# Computed mean nearest-neighbour distance, density and formation energy of crystals of space group C2

The mean nearest-neighbour distance, density and formation energy of 12 crystals of space group C2, calculated at the PBE level with VASP 6.6.1, are listed in the table. Mean atomic masses were obtained from the formulae rather than from the calculations.

<table>
<tr><th>crystal</th><th>mean nearest-neighbour distance (Å)</th><th>density (g/cm³)</th><th>mean atomic mass (u)</th><th>formation energy (eV/atom)</th></tr>
<tr><td>Mg10GaBi</td><td>3.1102</td><td>3.1</td><td>43.5</td><td>-0.04</td></tr>
<tr><td>TaNbSb2</td><td>2.8016</td><td>10.0</td><td>129.3</td><td>-0.06</td></tr>
<tr><td>Al2In3Sb5</td><td>2.7496</td><td>5.0</td><td>100.7</td><td>-0.14</td></tr>
<tr><td>Sr5Zr3Si8</td><td>2.7083</td><td>4.1</td><td>58.5</td><td>-0.39</td></tr>
<tr><td>TaNbP2</td><td>2.5354</td><td>8.8</td><td>84.0</td><td>-1.00</td></tr>
<tr><td>In2Cu2Se3S</td><td>2.4204</td><td>5.3</td><td>78.2</td><td>-0.45</td></tr>
<tr><td>Ge2TeS3</td><td>2.3178</td><td>3.6</td><td>61.5</td><td>-0.23</td></tr>
<tr><td>Hf2Nb4B2C3</td><td>2.2085</td><td>9.1</td><td>71.5</td><td>-0.70</td></tr>
<tr><td>NaFeP2S7</td><td>2.1596</td><td>2.3</td><td>33.2</td><td>-0.38</td></tr>
<tr><td>YSc2Al2GaN6</td><td>2.0992</td><td>4.9</td><td>32.2</td><td>-1.17</td></tr>
<tr><td>Ta3Nb3C2N4</td><td>2.0988</td><td>10.6</td><td>75.1</td><td>-0.89</td></tr>
<tr><td>Sc2TaNbO8</td><td>1.9464</td><td>6.0</td><td>41.0</td><td>-3.11</td></tr>
</table>

A higher formation energy is generally accompanied by a larger mean nearest-neighbour distance, although the trend is not strict. One counterexample is found in NaFeP2S7, whose formation energy is higher than that of TaNbP2 (-0.38 eV/atom against -1.00 eV/atom) while its mean nearest-neighbour distance is smaller (2.1596 Å against 2.5354 Å). Ge2TeS3 and Sr5Zr3Si8 do not follow the tendency either. With -0.23 eV/atom against -0.39 eV/atom, the formation energy of Ge2TeS3 is higher, but its mean nearest-neighbour distance is smaller (2.3178 Å against 2.7083 Å). With -0.04 eV/atom, the formation energy of Mg10GaBi is the highest in the set. The lowest formation energy, -3.11 eV/atom, is calculated for Sc2TaNbO8. A mean formation energy of -1.26 eV/atom is found for the 4 crystals that contain tantalum, and of -0.44 eV/atom for the others.